Exercise on point defects in crystals that contain gold: distance to the site's neighbours and change in volume per atom

Using LAMMPS 22 Jul 2025 at the EAM level, we computed the distance to the site's neighbours and change in volume per atom of 16 point defects in crystals that contain gold. The table collects these results.

```
crystal,crystal structure,defect,mean distance to neighbours (Å),change in volume (%)
Au2Pb,cubic Laves,"Al-doped, cell of 24 atoms",3.28,-1.534
CuAu4,R-3m,"Ag-doped, cell of 35 atoms",2.88,-0.123
AgAu2Pd,P2/m,25% Mg,2.87,2.304
Ag3Au,P-6m2,25% Pt,2.86,-1.321
AgAu3,Cu3Au type,"Pd-doped, cell of 32 atoms",2.85,-0.288
Au,fcc,6.25% Co,2.83,-2.176
AuPt3,Cmmm,4.17% Ag,2.83,0.066
CuAu3,Cu3Au type,"Pt-doped, cell of 32 atoms",2.82,0.531
Au3Pt4,R-3m,25% Pd,2.80,-0.902
Au3Pt5,I4/mmm,"Pd-doped, cell of 32 atoms",2.80,-0.506
AuPd,R-3m,"Pt-doped, −0.5% biaxial strain in the (0001) plane, cell of 32 atoms",2.79,-0.263
AuPt,R-3m,"Ni-doped, cell of 32 atoms",2.79,-0.845
CuAu,P4/mmm,"Ag-doped, cell of 32 atoms",2.79,1.366
AuPt7,Fm-3m,14.3% Pd,2.78,-0.613
NiAgAuPd,Cm,25% Cu,2.74,-0.930
MgAuPd6,P4/mmm,"Ni-doped, cell of 32 atoms",2.74,-0.555
```

Compare Pd-doped AgAu3 and Au with 6.25% Co. The distance to the site's neighbours hardly differs (2.85 Å against 2.83 Å), while the change in volume per atom differs clearly (-0.288 % against -2.176 %). For these crystals, the distance to the site's neighbours and the change in volume per atom appear to vary independently of each other.